GPAW 26.7.0 calculations at the HSE06@PBE level gave the band gaps of 9 crystals with the wurtzite structure shown in the table. All structures used here had previously been relaxed with r2SCAN. The mean atomic mass given in the table is obtained from the formula, not from the calculations.

```
crystal  band gap (eV)  mean atomic mass (u)
LiCl              7.28                    21
MgS               4.49                    28
SiC               3.19                    20
AlP               2.68                    29
AlAs              2.40                    51
CdS               2.04                    72
CdTe              1.37                   120
CdSe              1.37                    96
SiSn              0.68                    73
```

The largest band gap in the table is that of LiCl, 7.28 eV, and the smallest is that of SiSn, 0.68 eV. There is a tendency for the mean atomic mass to be lower in crystals whose band gap is larger. This does not hold for CdTe and SiSn: CdTe has the larger band gap of the two, 1.37 eV compared with 0.68 eV, while its mean atomic mass of 120 u is higher than the 73 u of SiSn. Separating the 3 crystals that contain cadmium from the others gives mean band gaps of 1.59 eV and 3.45 eV, respectively.